The table below lists the net spin moments per atom of 11 crystals that contain manganese, calculated with PBE in VASP 6.6.1. The column for mean atomic mass is derived from the chemical formulae rather than from the calculations.

| crystal | mean atomic mass (u) | net moment per atom (μB) |
|---|---|---|
| Mn6Zn2BN (P4/mmm) | 48.52 | 1.4 |
| MnNi4SiB2 (I4/mcm) | 42.43 | 0.3 |
| Ca2Mn5Co12 (R-3m) | 55.90 | 1.1 |
| Sc2Mn2Os3B4 (Pbam) | 73.97 | 0.1 |
| Ti3Nb2Mn7 (P-3m1) | 59.50 | 0.0 |
| V2MnCuO7 (C2) | 30.21 | 0.4 |
| Mn4Ni4P7 (I4/mmm) | 44.76 | 0.6 |
| YMnAs (Cmcm) | 72.92 | 0.0 |
| BaMnPd3B (Pnma) | 87.06 | 0.0 |
| CaMnTe2 (C2/m) | 87.55 | 0.0 |
| ZrMnP (Pnma) | 59.05 | 0.6 |

Crystals with a larger net spin moment per atom tend to have a lower mean atomic mass, although the trend is not without exceptions. One departure from the trend concerns Mn6Zn2BN and V2MnCuO7. With 1.4 μB against 0.4 μB, Mn6Zn2BN has the larger net spin moment per atom, but its mean atomic mass (48.52 u) is higher than that of V2MnCuO7 (30.21 u).